Table of ionisation energy and electron affinity for films that contain fluorine

Below are the ionisation energy and electron affinity of 6 films that contain fluorine. All values come from r2SCAN calculations run in the unnamed code. We took structures that had already been relaxed with PBE.

```
crystal         crystal structure    film  ionisation energy (eV)  electron affinity (eV)
K2MgMnF6(110)                C2/m  12.4 Å                    3.96                   0.878
Na2FeCoF6(110)               C2/m   8.9 Å                    4.03                   3.770
Cs3CoF6(110)                Fm-3m   6.8 Å                    5.17                   3.896
Au4N3F3(100)                   C2  13.4 Å                    5.96                   5.839
CoF3(10-10)                  R-3c   7.4 Å                    8.67                   7.692
PdPtF6(11-20)                 R-3   7.9 Å                    8.05                   7.950
```

The largest electron affinity in the table belongs to PdPtF6(11-20) (7.950 eV), and the smallest to K2MgMnF6(110) (0.878 eV). Crystals with a higher ionisation energy tend to have a larger electron affinity as well, though not in every case. One exception is CoF3(10-10) compared with PdPtF6(11-20): CoF3(10-10) has the higher ionisation energy of the two (8.67 eV against 8.05 eV), yet its electron affinity is smaller (7.692 eV against 7.950 eV).